For 10 oxygen vacancies in crystals that contain oxygen, the defect formation energy, gap between filled and empty levels and outward shift of the neighbours were calculated with r2SCAN using the unnamed plane-wave code, and the results are collected in the table.

| crystal | crystal structure | defect | defect formation energy (eV) | gap between filled and empty levels (eV) | mean outward shift of neighbours (Å) |
|---|---|---|---|---|---|
| BaO | NiAs type | O vacancy, cell of 35 atoms | 0.7 | 0.432 | 0.09 |
| K2O | antifluorite | O vacancy, cell of 47 atoms | 1.4 | 0.993 | 0.21 |
| Ti3PbO8 | Cmmm | O vacancy (next to 1 Pb and 2 Ti), cell of 23 atoms | 1.7 | 1.975 | -0.04 |
| MgZn3Cd2O6 | Cm | O vacancy (site 1 of 6), cell of 35 atoms | 2.6 | 1.822 | -0.16 |
| Mn2O3 | Ia-3 | O vacancy, cell of 39 atoms | 3.6 | 0.028 | -0.03 |
| CdSnO3 | R32 | O vacancy (4-fold site), cell of 29 atoms | 3.8 | 0.227 | -0.17 |
| NaCoO2 | R-3m | O vacancy, cell of 27 atoms | 4.4 | 1.461 | -0.04 |
| GaInO3 | R-3 | O vacancy, cell of 39 atoms | 4.4 | 1.782 | -0.05 |
| Ti2SiGeO8 | C2 | O vacancy (site 2 of 4), cell of 23 atoms | 5.7 | 3.048 | -0.31 |
| ScAlCu2O4 | P-3m1 | O vacancy (next to 1 Cu and 3 Sc), cell of 31 atoms | 5.9 | 1.311 | -0.11 |

On the whole, the outward shift of the neighbours was smaller where the defect formation energy was higher, although the tendency was not strict. The O vacancy in NaCoO2 did not follow this tendency. Its defect formation energy was higher than that of the O vacancy in MgZn3Cd2O6 (4.4 eV against 2.6 eV), yet its outward shift of the neighbours was larger, at -0.04 Å against -0.16 Å. The highest defect formation energy in the table was found for the O vacancy in ScAlCu2O4 (5.9 eV), the lowest defect formation energy for the O vacancy in BaO (0.7 eV). All defects were treated as neutral. Their energies were taken relative to the pure elements, with which the atoms were exchanged.